Table of band gap and effective hole mass for crystals that contain nitrogen

For 7 crystals that contain nitrogen we calculated band gap and effective hole mass with PBE, using Quantum ESPRESSO 7.5, and collected the results in the table. The mean atomic mass needs no calculation, since the formula already fixes it.

| crystal | structure | band gap (eV) | mean atomic mass (u) | hole mass (mₑ) |
|---|---|---|---|---|
| AlB5P5N | P31m | 0.502 | 20.8 | 0.385 |
| Zr2SN2 | P-3m1 | 0.601 | 48.5 | 0.436 |
| Ca6Sb2AsN | Fm-3m | 0.634 | 57.3 | 0.163 |
| Ga2B3PN4 | Imm2 | 1.008 | 25.9 | 0.402 |
| Sc6GaInN8 | Fmm2 | 1.292 | 35.4 | 0.406 |
| Si5PbN8 | I-4 | 1.950 | 32.8 | 1.290 |
| Si3Ge3N8 | Imm2 | 2.103 | 29.6 | 0.767 |

The effective hole mass and the band gap tend to rise together: a larger effective hole mass usually comes with a larger band gap. The tendency does not hold for Zr2SN2 and Ga2B3PN4. The effective hole mass of Zr2SN2 is larger, at 0.436 mₑ against 0.402 mₑ, but its band gap is smaller: 0.601 eV against 1.008 eV. Of all entries, Si3Ge3N8 has the largest band gap (2.103 eV) and AlB5P5N the smallest band gap (0.502 eV). PBE band gaps are usually smaller than those found by measurement.